Calculated densities of states near the Fermi level of crystals that contain selenium

In this exercise we work with 6 crystals that contain selenium, whose densities of states near the Fermi level were computed at the revPBE level in Quantum ESPRESSO. These values were computed on structures relaxed beforehand with PBEsol. Keep in mind that the mean atomic mass follows from the formula alone.

| crystal | mean atomic mass (u) | DOS within 0.2 eV of the Fermi level (states/eV per atom) |
|---|---|---|
| HgSnTeSe (Pmm2) | 131.5 | 0.218 |
| TlAgSe2 (P3m1) | 117.5 | 0.264 |
| Ba2NiWSe6 (Fm-3m) | 99.1 | 0.663 |
| InAgSe2 (P3m1) | 95.2 | 0.176 |
| VMoSe5 (I4mm) | 77.4 | 0.677 |
| ZrTiSe4 (I-4m2) | 75.8 | 0.226 |

Comparing density of states near the Fermi level with mean atomic mass row by row, no consistent pattern appears. Of all entries, VMoSe5 shows the highest density of states near the Fermi level (0.677 states/eV per atom), while InAgSe2 shows the lowest (0.176 states/eV per atom).